The table below lists the band gap and volume per atom of 15 crystals that contain fluorine, calculated at the PBE level with VASP. The column of mean atomic masses is derived from the formulas and is not a result of the calculations.

| crystal | mean atomic mass (u) | band gap (eV) | volume per atom (Å³) |
|---|---|---|---|
| AsF3 (Fm-3m) | 32.98 | 2.2 | 10.05 |
| LuTaN2F2 (P-4m2) | 70.32 | 2.2 | 12.12 |
| Sb3O7F (Cmmm) | 45.12 | 0.0 | 12.45 |
| LaF3 (Fm-3m) | 48.98 | 5.0 | 12.59 |
| PdF2 (rutile) | 48.14 | 0.0 | 14.11 |
| KNaCoF4 (I4mm) | 28.14 | 0.0 | 14.93 |
| BaCuF4 (Cmc2_1) | 46.14 | 0.0 | 15.22 |
| TaO2F (P4_2/mmc) | 57.99 | 2.1 | 15.38 |
| InTlF6 (R-3) | 54.15 | 2.7 | 16.59 |
| RbNaGeF6 (P3m1) | 32.79 | 5.7 | 17.02 |
| LuAgPF (R3m) | 83.20 | 0.4 | 17.04 |
| CsKNaScF6 (Pmmm) | 35.39 | 4.7 | 17.24 |
| Ba2Sn2N3F3 (Cm) | 61.11 | 0.0 | 17.34 |
| GaTlF4 (I-4m2) | 58.35 | 4.2 | 18.89 |
| KTlF3 (Fm-3m) | 60.09 | 1.8 | 21.89 |

While the volume per atom hardly differs between CsKNaScF6 (17.24 Å³) and Ba2Sn2N3F3 (17.34 Å³), the band gap does, being 4.7 eV for the former and 0.0 eV for the latter. No systematic connection between the volume per atom and the band gap is apparent in these data.